# Survey of crystals of space group Cm: minimum direct gaps

This table gives calculated minimum direct gaps for 9 crystals of space group Cm. The method is LDA, and the program is GPAW. The structures used here come from an earlier relaxation with r2SCAN. The mean atomic mass is not a calculated result. It follows directly from the formula.

<table>
<tr><th>crystal</th><th>minimum direct gap (eV)</th><th>mean atomic mass (u)</th></tr>
<tr><td>GaAlN2</td><td>3.127</td><td>31.2</td></tr>
<tr><td>Ta2O5</td><td>3.089</td><td>63.1</td></tr>
<tr><td>HfAlGaMoO8</td><td>1.867</td><td>41.6</td></tr>
<tr><td>Sc5InN6</td><td>1.773</td><td>35.3</td></tr>
<tr><td>Al2InSbP2</td><td>1.006</td><td>58.7</td></tr>
<tr><td>Zn4TeS3</td><td>0.704</td><td>60.7</td></tr>
<tr><td>B2SbAs</td><td>0.607</td><td>54.6</td></tr>
<tr><td>YSc4InN6</td><td>0.503</td><td>39.0</td></tr>
<tr><td>Zn3CdO4</td><td>0.265</td><td>46.6</td></tr>
</table>

GaAlN2 has the largest minimum direct gap in the table, 3.127 eV, and Zn3CdO4 has the smallest, at 0.265 eV. In this table, the mean atomic mass and the minimum direct gap show no clear relation.